Below you'll find the density and volume per atom of 18 crystals of two elements. Everything was calculated in LAMMPS at the EAM level. Just to be clear, the mean atomic mass comes from the formula, not from the calculations.

| crystal | structure | density (g/cm³) | mean atomic mass (u) | volume per atom (Å³) |
|---|---|---|---|---|
| Fe3Co | Fm-3m | 8.14 | 56.6 | 11.555 |
| MgPb2 | P-6m2 | 8.81 | 146.2 | 27.572 |
| TiMo6 | Fmmm | 9.33 | 89.1 | 15.859 |
| TaMo4 | Fmmm | 11.71 | 113.0 | 16.013 |
| Al4Pt | I4/m | 6.50 | 60.6 | 15.479 |
| Al2Cu | I4_1/amd | 4.39 | 39.2 | 14.814 |
| AuW3 | Fm-3m | 18.30 | 187.1 | 16.976 |
| Pd4Mo | R-3m | 11.34 | 104.3 | 15.278 |
| TiPt8 | I4/mmm | 19.48 | 178.7 | 15.233 |
| Cu2Pd | P-3m1 | 9.87 | 77.8 | 13.091 |
| Co5Pd | P-6m2 | 9.34 | 66.8 | 11.879 |
| W7Mo | Pm-3 | 17.29 | 172.9 | 16.603 |
| Al5Ni | P2/m | 3.63 | 32.3 | 14.749 |
| Co3Ag | Cu3Au type | 9.17 | 71.2 | 12.891 |
| Ag3Pd | P6_3/mmc | 10.85 | 107.5 | 16.455 |
| AgPd | Pm | 11.30 | 107.1 | 15.749 |
| TiW2 | Fmmm | 13.99 | 138.5 | 16.436 |
| CoAg3 | Cmmm | 9.94 | 95.6 | 15.982 |

The range of volume per atom runs from 11.555 Å³ for Fe3Co up to 27.572 Å³ for MgPb2. There's a general trend here: the higher the mean atomic mass, the larger the volume per atom, more or less. TiPt8 and Ag3Pd don't follow the trend. The mean atomic mass of TiPt8 is 178.7 u, that of Ag3Pd 107.5 u, yet TiPt8 has the smaller volume per atom: 15.233 Å³ against 16.455 Å³. There's a further exception with Al4Pt and Cu2Pd. The mean atomic mass of Cu2Pd (77.8 u) is higher than that of Al4Pt (60.6 u), and yet the volume per atom of Cu2Pd, 13.091 Å³, is smaller than that of Al4Pt, 15.479 Å³. Of the crystals listed, 4 contain cobalt. Their volume per atom averages 13.077 Å³, against 16.451 Å³ for the remaining ones.